### Crystals of three elements and their calculated band gap and volume per atom

Listed below are the band gap and volume per atom of 15 crystals of three elements, as calculated in tblite with GFN1-xTB. It should be kept in mind that the mean atomic mass follows from the formula and is therefore not an outcome of the calculations.

| crystal | structure | band gap (eV) | mean atomic mass (u) | volume per atom (Å³) |
|---|---|---|---|---|
| Si16Ge3C | P1 | 0.3 | 33.96 | 20.906 |
| WMoSe4 | P-3m1 | 1.0 | 99.28 | 19.325 |
| W3MoSe8 | Cmcm | 1.3 | 106.60 | 19.045 |
| Pt2Se3S | C2/m | 0.0 | 109.86 | 18.708 |
| W4Se7S | Cm | 1.4 | 110.02 | 18.591 |
| W2SeS3 | P2/m | 1.6 | 90.47 | 17.470 |
| Pt4SeS3 | Pm-3m | 0.0 | 119.43 | 17.407 |
| W4SeS7 | Pm | 1.7 | 86.56 | 17.263 |
| W3SeS5 | Cm | 1.7 | 87.87 | 17.205 |
| B7SbP8 | P-6m2 | 0.0 | 27.83 | 16.519 |
| SiGe4C5 | Cm | 0.0 | 37.87 | 12.520 |
| B4PN3 | R-3m | 2.4 | 14.53 | 10.923 |
| B2PN | Pmn2_1 | 2.0 | 16.65 | 8.813 |
| B7SbN6 | I-4m2 | 0.0 | 20.11 | 7.430 |
| B7PN6 | I-4m2 | 2.2 | 13.62 | 6.666 |

As a general tendency, rather than a rule, the crystals with a higher mean atomic mass are also those with a larger volume per atom. Compared with Si16Ge3C, Pt4SeS3 has the higher mean atomic mass (119.43 u against 33.96 u) and nevertheless the smaller volume per atom (17.407 Å³ against 20.906 Å³), contrary to the tendency. Among these crystals, the volume per atom is largest for Si16Ge3C (20.906 Å³) and smallest for B7PN6 (6.666 Å³).